## Calculated ionisation energy, electron affinity, surface energy and band gap of films that contain mercury

Each row gives the calculated ionisation energy, electron affinity, surface energy and band gap for one of 14 films that contain mercury. The calculations used PBEsol, run in VASP 6.6.1.

| crystal | crystal structure | film | ionisation energy (eV) | electron affinity (eV) | surface energy (J/m²) | band gap (eV) |
|---|---|---|---|---|---|---|
| HgSnN2(11-20) | R3m | 7.1 Å | 5.26 | 4.892 | 0.821 | 0.370 |
| ZrHgS3(11-20) | R-3c | 9.9 Å | 6.16 | 5.134 | 0.511 | 1.026 |
| Cd4HgTe5(100) | I-4 | 15.4 Å | 5.13 | 4.380 | 0.483 | 0.751 |
| Mg4HgTe5(100) | I-4 | 10.2 Å | 5.56 | 4.028 | 0.475 | 1.536 |
| Zn4HgS5(11-20) | R3m | 5.8 Å | 5.91 | 3.959 | 0.452 | 1.952 |
| Zn3HgS4(010) | Cm | 9.6 Å | 5.92 | 4.114 | 0.357 | 1.803 |
| Zn4HgTe5(11-20) | R3m | 6.5 Å | 5.16 | 3.715 | 0.299 | 1.440 |
| MgZnHgTe3(11-20) | P3m1 | 6.7 Å | 5.27 | 3.770 | 0.283 | 1.504 |
| ZnCdHgTe3(11-20) | P3m1 | 6.7 Å | 5.13 | 3.855 | 0.247 | 1.272 |
| Hg5TeSe2S2(100) | Imm2 | 6.5 Å | 5.11 | 4.637 | 0.228 | 0.478 |
| ZnCdHg4Se6(010) | Cm | 12.8 Å | 5.42 | 4.911 | 0.200 | 0.509 |
| CdHg2Te3(010) | Imm2 | 6.9 Å | 5.11 | 4.098 | 0.196 | 1.016 |
| HgSe(10-10) | wurtzite | 7.5 Å | 5.29 | 4.751 | 0.160 | 0.541 |
| Hg2TeS(11-20) | P3m1 | 4.4 Å | 5.36 | 3.796 | 0.091 | 1.565 |

Zn4HgS5(11-20) shows the largest band gap of the set, 1.952 eV, and HgSnN2(11-20) the smallest, 0.370 eV. Where the band gap is larger, the electron affinity is mostly smaller. The trend does not hold for ZrHgS3(11-20) against Hg5TeSe2S2(100). Although ZrHgS3(11-20) has a larger band gap, 1.026 eV compared with 0.478 eV, its electron affinity of 5.134 eV is larger than the 4.637 eV of Hg5TeSe2S2(100). With almost equal band gaps, 1.026 eV for ZrHgS3(11-20) and 1.016 eV for CdHg2Te3(010), the two crystals still differ markedly in electron affinity: 5.134 eV against 4.098 eV. Averaged over the 3 crystals that contain selenium, the band gap is 0.509 eV. The remaining crystals average 1.294 eV.